Listed below are the formation energy and mean nearest-neighbour distance of 10 crystals of three elements, as calculated with PBEsol in VASP 6.6.1.

\begin{tabular}{lrr}
\hline
crystal & formation energy (eV/atom) & mean nearest-neighbour distance (Å) \\
\hline
YTaO4 (Cmmm) & -3.228 & 2.022 \\
Cr3W2N5 (P-6m2) & -0.553 & 2.068 \\
Pt4SiGe (Pmn2\_1) & -0.510 & 2.408 \\
Ag3BiO3 (R3c) & -0.446 & 2.095 \\
Sn3TeSe2 (Immm) & -0.379 & 2.987 \\
BaZrGa6 (P4/mmm) & -0.267 & 2.947 \\
GeSn3Se8 (C2) & -0.253 & 2.475 \\
MnGaFe2 (Heusler) & -0.137 & 2.429 \\
Nb6InSn (Pm-3) & -0.116 & 2.683 \\
AgAu2Pt (P2/m) & -0.001 & 2.808 \\
\hline
\end{tabular}

At the top end of the formation energy range stands AgAu2Pt with −0.001 eV/atom. The bottom end is YTaO4 with −3.228 eV/atom. Crystals with a higher formation energy mostly have a larger mean nearest-neighbour distance as well, though the rule does not hold for every pair. One exception is MnGaFe2: its formation energy is higher than that of Sn3TeSe2 (−0.137 eV/atom against −0.379 eV/atom), yet its mean nearest-neighbour distance is smaller, at 2.429 Å against 2.987 Å. Nb6InSn and BaZrGa6 form a further exception. The formation energy of Nb6InSn, −0.116 eV/atom, is higher than the −0.267 eV/atom of BaZrGa6, whereas the mean nearest-neighbour distance of Nb6InSn, 2.683 Å, is smaller than the 2.947 Å of BaZrGa6.